This table covers 12 crystals that contain beryllium. Their formation energy and minimum direct gap were calculated in VASP 6.6.1 at the rev-vdW-DF2 level.

| crystal | formation energy (eV/atom) | minimum direct gap (eV) |
|---|---|---|
| BePbF4 (Pnma) | −2.9009 | 5.22 |
| BeCl2 (Ibam) | −1.5773 | 6.57 |
| BeCdH2F2 (Cmmm) | −1.2414 | 3.31 |
| BeS (zinc blende) | −1.2301 | 5.65 |
| BeS (wurtzite) | −1.2224 | 5.15 |
| BeS (P-3m1) | −1.0933 | 4.72 |
| BeS (NiAs type) | −0.7309 | 3.56 |
| BePbS2 (P-6m2) | −0.6005 | 0.81 |
| BePbSeS (P6_3mc) | −0.5878 | 1.58 |
| BePbSeS (P3m1) | −0.5535 | 0.70 |
| BePb4Se4S (I4mm) | −0.4487 | 0.75 |
| MnBePCl (Cm) | −0.3803 | 0.47 |

Across the table, formation energy and minimum direct gap mostly move in opposite directions, a higher formation energy usually meaning a smaller minimum direct gap. Compare BeS (wurtzite) and BeCdH2F2: BeS (wurtzite) has the higher formation energy, −1.2224 eV/atom against −1.2414 eV/atom, yet its minimum direct gap of 5.15 eV is larger than the 3.31 eV found for BeCdH2F2. Of all entries, BeCl2 has the largest minimum direct gap, at 6.57 eV, and MnBePCl the smallest, at 0.47 eV.